**Table: maximum shift of a host atom and maximum gap near the Fermi level of point defects in crystals that contain oxygen**

Below: maximum shift of a host atom and maximum gap near the Fermi level for 7 point defects in crystals that contain oxygen, as calculated with optB88-vdW in SIESTA 5.4.2.

| crystal | crystal structure | defect | max. shift of a host atom (Å) | max. gap near the Fermi level (eV) |
|---|---|---|---|---|
| Na2CaOF2 | P4/mmm | Na vacancy, cell of 23 atoms | 0.20 | 2.677 |
| Si3SnO8 | Cmmm | Si vacancy (site 1 of 2), cell of 23 atoms | 0.25 | 2.497 |
| CaCl2O4 | – | Ca vacancy, sheet, cell of 27 atoms | 0.33 | 2.302 |
| NbAlO4 | P2_12_12 | O vacancy (next to 1 Al and 2 Nb), cell of 23 atoms | 0.43 | 1.995 |
| SiPb6O8 | P6_3mc | Si-on-Pb antisite (site 1 of 2), cell of 30 atoms | 0.52 | 1.342 |
| ScTaPb2O6 | Amm2 | Sc interstitial, cell of 31 atoms | 2.59 | 1.025 |
| Au2O | Pn-3m | O vacancy, cell of 23 atoms | 0.34 | 0.664 |

Crystals with a larger maximum shift of a host atom mostly had a smaller maximum gap near the Fermi level. The Si-on-Pb antisite in SiPb6O8 and the O vacancy in Au2O were one exception. Although the Si-on-Pb antisite in SiPb6O8 had the larger maximum shift of a host atom (0.52 Å, against 0.34 Å for the O vacancy in Au2O), its maximum gap near the Fermi level of 1.342 eV was larger than the 0.664 eV of the O vacancy in Au2O. At the top of the range for maximum gap near the Fermi level stood the Na vacancy in Na2CaOF2 with 2.677 eV, and at the bottom stood the O vacancy in Au2O with 0.664 eV.